For 9 crystals that contain indium, the minimum optical phonon frequency and Young's modulus given below were obtained from PBE calculations carried out in CP2K.

\begin{tabular}{lrrr}
\hline
crystal & structure & min. optical phonon at Γ (cm⁻¹) & Young's modulus (GPa) \\
\hline
AlGaIn2Sb4 & Cm & 34.5 & 55.8 \\
In4AsP2N & R3m & 36.0 & 70.4 \\
Ga2InSbP2 & Imm2 & 79.4 & 85.6 \\
InBP2 & P3m1 & 80.3 & 106.7 \\
InBSbP & R3m & 66.3 & 109.0 \\
InBP2 & P-4m2 & 119.9 & 137.2 \\
InN & wurtzite & 83.3 & 137.4 \\
GaInN2 & P3m1 & 108.0 & 176.1 \\
AlGaInN3 & Imm2 & 132.0 & 213.7 \\
\hline
\end{tabular}

The highest minimum optical phonon frequency in the table belongs to AlGaInN3 (132.0 cm⁻¹), the lowest minimum optical phonon frequency to AlGaIn2Sb4 (34.5 cm⁻¹). A higher minimum optical phonon frequency is, for most entries, accompanied by a higher Young's modulus. One exception concerns Ga2InSbP2 and InBSbP. The minimum optical phonon frequency is higher for Ga2InSbP2 (79.4 cm⁻¹) than for InBSbP (66.3 cm⁻¹), whereas the Young's modulus is lower for Ga2InSbP2 (85.6 GPa) than for InBSbP (109.0 GPa).